Here are 15 crystals that contain carbon with their volume per atom and product of resistivity and mean free path. Every value was computed with PBE, and the runs were done in VASP 6.6.1.

```
crystal   structure  volume per atom (Å³)  resistivity × mean free path (×10⁻¹⁶ Ω m²)
RuC2           Pmmn                 9.825                                        8.45
VWCN            R3m                 9.923                                        9.34
Ti2NbCN2       P3m1                10.194                                        8.64
TiNbCN          R3m                10.492                                        8.55
ZnNi3C        Pm-3m                10.748                                       11.04
CrWMoC2         R3m                10.989                                        9.48
CrMoC          P3m1                11.254                                        7.68
Hf2TiCN2       P3m1                11.308                                        9.99
TaVMoC2         R3m                11.570                                        7.90
HfTa2C3       P-3m1                11.616                                       10.85
LuNiC2         Amm2                11.667                                       20.76
Hf2CN        P4/mmm                12.095                                       11.32
TaC           P-62m                12.243                                       13.49
HfTaC2        P-3m1                12.500                                       13.07
HfTiC           R3m                14.828                                       13.15
```

The volume per atom and the product of resistivity and mean free path follow each other fairly well. A larger volume per atom usually means a larger product of resistivity and mean free path. An exception to this trend shows up with CrMoC and VWCN. Although CrMoC has the larger volume per atom of the two (11.254 Å³ against 9.923 Å³), its product of resistivity and mean free path is smaller, at 7.68 ×10⁻¹⁶ Ω m² against 9.34 ×10⁻¹⁶ Ω m². The product of resistivity and mean free path spans from 7.68 ×10⁻¹⁶ Ω m² for CrMoC up to 20.76 ×10⁻¹⁶ Ω m² for LuNiC2. The mean product of resistivity and mean free path is 8.35 ×10⁻¹⁶ Ω m² among the 3 crystals that contain molybdenum and 11.55 ×10⁻¹⁶ Ω m² among the rest.